The table lists the distance to the site's neighbours and change in volume per atom of 18 point defects in crystals that contain zinc, calculated at the PET-OMat-S level with UPET.

| crystal | crystal structure | defect | mean distance to neighbours (Å) | change in volume (%) |
|---|---|---|---|---|
| Zn3Cd2S5 | R3m | Ga-doped, cell of 30 atoms | 2.343 | -1.10 |
| ZnO | rock salt | Cr-doped, cell of 32 atoms | 2.090 | 0.22 |
| Zn2CdSeS2 | Cm | 8.33% P | 2.373 | 0.67 |
| LaZnNi | P-62m | Fe-doped, cell of 27 atoms | 2.588 | 0.05 |
| ZnMoO4 | P2/c | Ga-doped, cell of 24 atoms | 2.043 | -1.48 |
| Mg2ZnO3 | P-3m1 | Sb-doped, cell of 36 atoms | 2.330 | 6.03 |
| Mg3ZnO4 | Pm-3m | 3.12% N | 2.091 | 0.44 |
| ZnS | P6_3mc | 25% P | 2.393 | 0.33 |
| ZnAl | R-3m | Si-doped, cell of 32 atoms | 2.814 | -0.43 |
| Zn2SiSnO6 | R3 | In-doped, cell of 40 atoms | 2.115 | 1.30 |
| ZnHgS2 | P3m1 | Se-doped, cell of 36 atoms | 2.597 | 0.79 |
| ZnCd5Se5S | Pm | 10% Al | 2.463 | -1.34 |
| MgZnSiO4 | Imma | In-doped, cell of 56 atoms | 2.181 | 2.50 |
| ZnSnAs2 | I-42d | Cd-doped, cell of 32 atoms | 2.646 | 1.53 |
| ZnTe | zinc blende | Ga-doped, cell of 32 atoms | 2.707 | 0.74 |
| MgZnSn2O6 | R3 | Bi-doped, cell of 40 atoms | 2.255 | 1.69 |
| Mg2Zn3O5 | Cm | Al-doped, cell of 30 atoms | 1.815 | -0.23 |
| ZnCdSnO4 | Pmma | Sb-doped, cell of 28 atoms | 2.085 | 0.81 |

Within this table, no clear relation between the distance to the site's neighbours and the change in volume per atom is apparent. The largest distance to the site's neighbours in the table, 2.814 Å, belongs to Si-doped ZnAl, and the smallest, 1.815 Å, to Al-doped Mg2Zn3O5.